Point defects in crystals that contain aluminium: defect formation energy, maximum shift of a host atom and outward shift of the neighbours

For 9 point defects in crystals that contain aluminium, the defect formation energy, maximum shift of a host atom and outward shift of the neighbours were calculated with SevenNet-l3i5, using SevenNet 0.13.0. The results are gathered in the table below.

```
crystal     crystal structure                                                       defect  defect formation energy (eV)  max. shift of a host atom (Å)  mean outward shift of neighbours (Å)
AlHO2                  Pmn2_1                                  H vacancy, cell of 31 atoms                           2.6                           0.09                                 0.069
AlGa2In3P6               P3m1            Al-on-In antisite (site 3 of 3), cell of 36 atoms                          -1.0                           0.16                                -0.147
Al2Ga3InP6                 Pm                   Al vacancy (site 1 of 2), cell of 23 atoms                           3.5                           0.89                                 0.350
AlIn5N6                  P3m1            Al-on-In antisite (site 4 of 5), cell of 36 atoms                          -2.8                           0.26                                -0.228
AlIn3As2P2                R3m  In-on-As antisite (next to 1 Al and 3 In), cell of 32 atoms                           1.9                           0.40                                 0.142
TiAlCo2                P4/mmm                          Co-on-Ti antisite, cell of 32 atoms                           0.7                           0.10                                -0.024
AlGa4As5                   Cm                   As vacancy (site 1 of 5), cell of 29 atoms                           2.9                           0.11                                -0.073
LiAlSi                 P4/nmm                          Li-on-Al antisite, cell of 24 atoms                          -0.2                           0.24                                -0.038
Al3GaB2N6                  Cm            Ga-on-Al antisite (site 1 of 3), cell of 36 atoms                           1.9                           0.06                                 0.049
```

Among the crystals in the table, the Al vacancy in Al2Ga3InP6 has the largest outward shift of the neighbours (0.350 Å), and the Al-on-In antisite in AlIn5N6 has the smallest outward shift of the neighbours (-0.228 Å). There is a tendency in the table for the defect formation energy to be higher where the outward shift of the neighbours is larger. The tendency is not without exceptions. Compare the In-on-As antisite in AlIn3As2P2 with the As vacancy in AlGa4As5: the outward shift of the neighbours of the In-on-As antisite in AlIn3As2P2, 0.142 Å, is larger than the -0.073 Å of the As vacancy in AlGa4As5, and yet the defect formation energy of the In-on-As antisite in AlIn3As2P2, 1.9 eV, is lower than that of the As vacancy in AlGa4As5, 2.9 eV. All defects here carry no charge. Their energies are given for atoms exchanged with the pure elements.